Using the unnamed code with PBEsol, we calculated the maximum shift of a host atom, outward shift of the neighbours, defect formation energy and maximum gap near the Fermi level for 13 scandium vacancies. The table shows what came out.

```
crystal,crystal structure,defect,max. shift of a host atom (Å),mean outward shift of neighbours (Å),defect formation energy (eV),max. gap near the Fermi level (eV)
Sc2Si2O7,C2/m,"Sc vacancy, cell of 32 atoms",0.7,0.40,14.43,4.449
Sc3Zn2InO8,Cm,"Sc vacancy (site 1 of 3), cell of 27 atoms",0.7,0.24,12.14,2.379
Sc2GeTe3Se,Imm2,"Sc vacancy (next to 2 Se and 4 Te), cell of 34 atoms",0.5,0.07,4.17,0.318
ScAlIn2O6,P-6m2,"Sc vacancy, cell of 39 atoms",0.5,0.07,13.53,1.691
SrSc2O4,Cmcm,"Sc vacancy, cell of 41 atoms",0.3,0.17,12.93,2.735
Sc2O3,Ia-3,"Sc vacancy (site 1 of 2), cell of 39 atoms",0.2,0.17,14.01,3.876
LaScO3,Pnma,"Sc vacancy, cell of 39 atoms",0.2,0.11,13.66,3.883
ScAlO3,R3c,"Sc vacancy, cell of 39 atoms",0.2,0.18,13.12,4.327
Sc3AlN4,C2/m,"Sc vacancy (site 1 of 2), cell of 31 atoms",0.2,0.14,9.18,0.764
Sc3InN4,Cmmm,"Sc vacancy (site 1 of 2), cell of 31 atoms",0.2,0.16,9.31,0.841
Sc6InN7,C2/m,"Sc vacancy (site 3 of 3), cell of 41 atoms",0.2,0.15,9.58,0.751
Sc3Al2InN6,P3m1,"Sc vacancy (site 3 of 3), cell of 47 atoms",0.1,0.12,9.14,0.646
LaSc2S4I,P4/mmm,"Sc vacancy, cell of 31 atoms",0.1,0.08,7.43,1.217
```

As a rule of thumb for this table, the maximum gap near the Fermi level is larger in crystals whose defect formation energy is higher. The Sc vacancy in Sc6InN7 and the Sc vacancy in LaSc2S4I go against this. Although the Sc vacancy in Sc6InN7 has the higher defect formation energy of the two, 9.58 eV against 7.43 eV, its maximum gap near the Fermi level is smaller, 0.751 eV against 1.217 eV. The Sc vacancy in Sc2Si2O7 has the largest maximum gap near the Fermi level here, 4.449 eV, while the Sc vacancy in Sc2GeTe3Se has the smallest maximum gap near the Fermi level, 0.318 eV. We treat the defects as neutral and take their energies relative to the pure elements, with which the atoms are exchanged.